Using GPAW and PBE, we determined the minimum direct gaps of 9 crystals that contain nitrogen. The table summarizes these results. A note on structures. These were relaxed with r2SCAN before the calculations here. A note on the mass column. No calculation is needed for it. It comes from the chemical formula alone.

```json
[
  {"crystal": "Sn3N4 (I-43d)", "mean atomic mass (u)": 58.9, "minimum direct gap (eV)": 0.260},
  {"crystal": "AlGa3P2N2 (Cm)", "mean atomic mass (u)": 40.8, "minimum direct gap (eV)": 0.527},
  {"crystal": "YScAlN3 (Imm2)", "mean atomic mass (u)": 33.8, "minimum direct gap (eV)": 1.139},
  {"crystal": "InB2PN2 (P3m1)", "mean atomic mass (u)": 32.6, "minimum direct gap (eV)": 0.384},
  {"crystal": "YSc2Al3N6 (Amm2)", "mean atomic mass (u)": 28.7, "minimum direct gap (eV)": 1.047},
  {"crystal": "Si5GeN8 (Cc)", "mean atomic mass (u)": 23.2, "minimum direct gap (eV)": 4.395},
  {"crystal": "Si5GeN8 (R-3m)", "mean atomic mass (u)": 23.2, "minimum direct gap (eV)": 2.514},
  {"crystal": "NaNO3 (R-3c)", "mean atomic mass (u)": 17.0, "minimum direct gap (eV)": 3.377},
  {"crystal": "BN (zinc blende)", "mean atomic mass (u)": 12.4, "minimum direct gap (eV)": 8.845}
]
```

Which crystal has the largest minimum direct gap? It is BN, at 8.845 eV. The smallest belongs to Sn3N4, at 0.260 eV. A rough rule holds in this set. A larger minimum direct gap tends to come with a lower mean atomic mass. Treat it as a tendency only. The trend does not hold for every pair. Compare AlGa3P2N2 with InB2PN2. The minimum direct gap of AlGa3P2N2 is 0.527 eV, that of InB2PN2 is 0.384 eV. But the mean atomic mass of AlGa3P2N2 is higher, at 40.8 u against 32.6 u. Split the table in two. The 3 crystals that contain aluminium have a mean minimum direct gap of 0.904 eV. The others have a mean of 3.296 eV.